### Worked example: mean nearest-neighbour distance, heat capacity at 300 K, transverse speed of sound and elastic constant C12 of crystals that contain bismuth

We start from 9 crystals that contain bismuth. For each of them the table gives the mean nearest-neighbour distance, heat capacity at 300 K, transverse speed of sound and elastic constant C12, calculated at the PET-OMAD-S level with UPET.

\begin{tabular}{lrrrr}
\hline
crystal & mean nearest-neighbour distance (Å) & isobaric heat capacity at 300 K (J/(K·mol of atoms)) & transverse speed of sound (km/s) & C12 (GPa) \\
\hline
Ca3BiN (Pm-3m) & 2.62 & 23 & 3.198 & 26 \\
LiBiSe2 (R-3m) & 2.83 & 25 & 1.823 & 25 \\
MgNiBi (half-Heusler) & 2.68 & 24 & 2.225 & 43 \\
Mg3Bi2 (P-3m1) & 2.96 & 24 & 1.657 & 33 \\
Ca2Bi (I4/mmm) & 3.23 & 25 & 2.179 & 16 \\
RhBi (NiAs type) & 2.76 & 25 & 1.848 & 115 \\
TlBiS2 (R-3m) & 2.90 & 25 & 1.691 & 24 \\
NaBiS2 (R-3m) & 2.84 & 25 & 2.224 & 26 \\
Sr3BiN (Pm-3m) & 2.80 & 24 & 2.704 & 20 \\
\hline
\end{tabular}

- The transverse speed of sound is highest for Ca3BiN, at 3.198 km/s, and lowest for Mg3Bi2, at 1.657 km/s.
- In most cases, the crystal with the larger mean nearest-neighbour distance has the lower transverse speed of sound.
- The tendency does not hold for Ca2Bi and LiBiSe2. The mean nearest-neighbour distance of Ca2Bi is larger, 3.23 Å against 2.83 Å, but its transverse speed of sound, 2.179 km/s, is higher than that of LiBiSe2, 1.823 km/s.